Gap between filled and empty levels, maximum shift of a host atom and outward shift of the neighbours for zirconium vacancies in crystals that contain oxygen

The table holds calculated gap between filled and empty levels, maximum shift of a host atom and outward shift of the neighbours. It covers 9 zirconium vacancies in crystals that contain oxygen. The method is r2SCAN, and the program is the unnamed code.

```
crystal      crystal structure                                      defect  gap between filled and empty levels (eV)  max. shift of a host atom (Å)  mean outward shift of neighbours (Å)
Zr3GeO8                   Cmmm  Zr vacancy (site 1 of 2), cell of 23 atoms                                       0.8                          0.581                                  0.21
ZrHfO4                   I-4m2                Zr vacancy, cell of 29 atoms                                       1.0                          0.298                                  0.20
Ba4Zr3SnO12             P4/mmm  Zr vacancy (site 1 of 2), cell of 39 atoms                                       0.0                          0.158                                  0.09
Ba3Zr2O7                I4/mmm                Zr vacancy, cell of 23 atoms                                       0.0                          0.269                                  0.11
Sr2ZrTiO6                 I4/m                Zr vacancy, cell of 39 atoms                                       0.0                          0.551                                  0.03
ZrHf3O8                  P-42m                Zr vacancy, cell of 47 atoms                                       4.2                          1.327                                  0.26
ZrSO                    P4/nmm                Zr vacancy, cell of 47 atoms                                       0.0                          0.608                                  0.12
ZrTi3O8                   Pmm2                Zr vacancy, cell of 47 atoms                                       2.3                          1.127                                  0.36
ZrO2                    Pca2_1                Zr vacancy, cell of 23 atoms                                       0.2                          0.835                                  0.22
```

A larger outward shift of the neighbours tends to go with a larger gap between filled and empty levels. Compare the Zr vacancy in ZrO2 with the Zr vacancy in ZrHfO4. The outward shift of the neighbours of the Zr vacancy in ZrO2, 0.22 Å, is larger than the 0.20 Å of the Zr vacancy in ZrHfO4. The gap between filled and empty levels of the Zr vacancy in ZrO2, 0.2 eV, is smaller than the 1.0 eV of the Zr vacancy in ZrHfO4. This goes against the tendency.